Calculated electron affinity, ionisation energy and minimum direct gap for sheets that contain tellurium

Entries: 13 sheets that contain tellurium. For each, electron affinity, ionisation energy and minimum direct gap as calculated with HSE06 (VASP). Before the runs, all structures had been relaxed with PBE+D3(BJ).

```
crystal	form	electron affinity (eV)	ionisation energy (eV)	minimum direct gap (eV)
Sb2Te3	2 layers	4.26	4.8	0.611
InCuTe2	3 layers	3.76	4.8	1.079
GaGeTe	2 layers	3.81	5.0	1.212
BiSbTe3	2 layers	4.25	5.0	0.749
As2Te3	2 layers	4.16	5.0	0.840
Bi2Sb2Te3Se3	2 layers	4.58	5.2	0.673
ZnPTe3	2 layers	4.23	5.2	1.015
Bi2Sb2Te5Se	single layer	4.31	5.4	1.378
Bi2Te3	turned 180°, Te over Te	4.21	5.4	1.351
Bi2Te2Se	parallel, Te over Te	4.39	5.5	1.266
Sc2Te3	single layer	4.50	5.6	1.892
GaTe	single layer	3.51	5.7	2.620
Bi4Te3Se3	single layer	4.53	6.0	1.808
```

Crystals that contain selenium: 4, mean ionisation energy 5.5 eV. All others: mean 5.2 eV. Where the ionisation energy is higher, the minimum direct gap is mostly larger too. Bi2Sb2Te3Se3 vs InCuTe2: the ionisation energy of Bi2Sb2Te3Se3 is higher (5.2 eV vs 4.8 eV), its minimum direct gap smaller (0.673 eV vs 1.079 eV). Contrary to the trend. ZnPTe3 against GaGeTe is a further case. The ionisation energy of ZnPTe3 is higher (5.2 eV against 5.0 eV), while its minimum direct gap, at 1.015 eV, is smaller than the 1.212 eV found for GaGeTe.